Below, 16 crystals of space group Pmm2 are listed together with their Young's modulus, mean nearest-neighbour distance and minimum optical phonon frequency. All values were obtained from calculations with PET-OMat-S in UPET.

```
crystal       Young's modulus (GPa)  mean nearest-neighbour distance (Å)  min. optical phonon at Γ (cm⁻¹)
TaVN2                           547                                 2.15                              240
MnFe3                           343                                 2.41                              160
TaNb5N6                         526                                 2.24                              143
CoRhRu2                         331                                 2.60                              120
CoNiCu2                         179                                 2.48                              112
Ta3NbC4                         300                                 2.27                               87
Cu4Ag3Pt                        102                                 2.66                               82
Sr2Mn2SiGe                       47                                 2.77                               79
LiScTeS                          76                                 2.52                               75
Fe3Ni4Pd2Pt3                    185                                 2.57                               73
TiMnZnPb                         69                                 2.72                               62
PtIr2RuSi8                      101                                 2.46                               59
In4Sb2AsP                        55                                 2.73                               34
CdHgSeS                          42                                 2.62                               29
In6Sb5P                          51                                 2.78                               27
Ga3In2TlSb6                      51                                 2.76                               25
```

Crystals with a higher Young's modulus tend to have a higher minimum optical phonon frequency as well. The tendency is not followed by PtIr2RuSi8 and Sr2Mn2SiGe. Although the Young's modulus of PtIr2RuSi8 is higher (101 GPa against 47 GPa), its minimum optical phonon frequency is lower than that of Sr2Mn2SiGe (59 cm⁻¹ against 79 cm⁻¹). The highest Young's modulus in the table is found for TaVN2 (547 GPa), the lowest for CdHgSeS (42 GPa).

Whether each of these crystals can actually be made is not established by such calculations. Some of them are known only on paper.